Point defects in crystals that contain zirconium: calculated change in volume per atom, gap between filled and empty levels and maximum atomic spin moment

Below, 8 point defects in crystals that contain zirconium are listed together with their change in volume per atom, gap between filled and empty levels and maximum atomic spin moment, which were obtained from r2SCAN calculations in the unnamed code.

| crystal | crystal structure | defect | change in volume (%) | gap between filled and empty levels (eV) | max. spin moment of an atom (μB) |
|---|---|---|---|---|---|
| ZrO2 | Pca2_1 | 25% Ca | 6.252 | 0.0 | 0.64 |
| Ba4Zr3O10 | I4/mmm | Na-doped, cell of 34 atoms | -0.673 | 0.0 | 0.11 |
| BaZrO3 | I4/mcm | Y-doped, cell of 40 atoms | 1.739 | 0.0 | 0.07 |
| Ba2ZrO4 | I4/mmm | Cs-doped, cell of 35 atoms | 1.082 | 0.0 | 0.19 |
| Zr3TiO8 | P-43m | 3.12% N | 0.347 | 0.0 | 0.49 |
| ZrTiO4 | Pmc2_1 | Cl-doped, cell of 24 atoms | -1.363 | 0.6 | 0.26 |
| ZrSiO4 | I4_1/amd | Bi-doped, cell of 48 atoms | 3.731 | 0.7 | 0.17 |
| Mg2ZrO4 | I-42d | 3.12% N | 0.587 | 2.1 | 0.64 |

The values show no evident connection between the gap between filled and empty levels and the change in volume per atom. The largest change in volume per atom in the table is found for ZrO2 with 25% Ca (6.252 %), the smallest for Cl-doped ZrTiO4 (-1.363 %).